### Crystals of space group R-3m that contain selenium and their calculated mean nearest-neighbour distance and maximum atomic spin moment

For 9 crystals of space group R-3m that contain selenium, the table gives the mean nearest-neighbour distance and maximum atomic spin moment as obtained from PBEsol calculations carried out with VASP.

| crystal | mean nearest-neighbour distance (Å) | max. spin moment of an atom (μB) |
|---|---|---|
| BaNiSe2 | 2.7571 | 1.1 |
| MnSe | 2.6487 | 4.1 |
| LiDySe2 | 2.8016 | 4.7 |
| Fe2SeO | 2.2172 | 2.9 |
| Gd2SeS | 2.7869 | 6.7 |
| Li4Fe3CoSe8 | 2.4698 | 1.0 |
| RbGdSe2 | 3.0169 | 6.8 |
| Mg2Mn3AlSe8 | 2.5432 | 3.7 |
| FeSe | 2.5140 | 2.7 |

Of the crystals listed, RbGdSe2 has the largest mean nearest-neighbour distance, 3.0169 Å, and Fe2SeO the smallest, 2.2172 Å. On the whole, the mean nearest-neighbour distance is larger where the maximum atomic spin moment is larger. Fe2SeO and BaNiSe2 go against this trend. Fe2SeO has the larger maximum atomic spin moment of the two (2.9 μB against 1.1 μB), yet its mean nearest-neighbour distance, 2.2172 Å, is smaller than that of BaNiSe2, 2.7571 Å.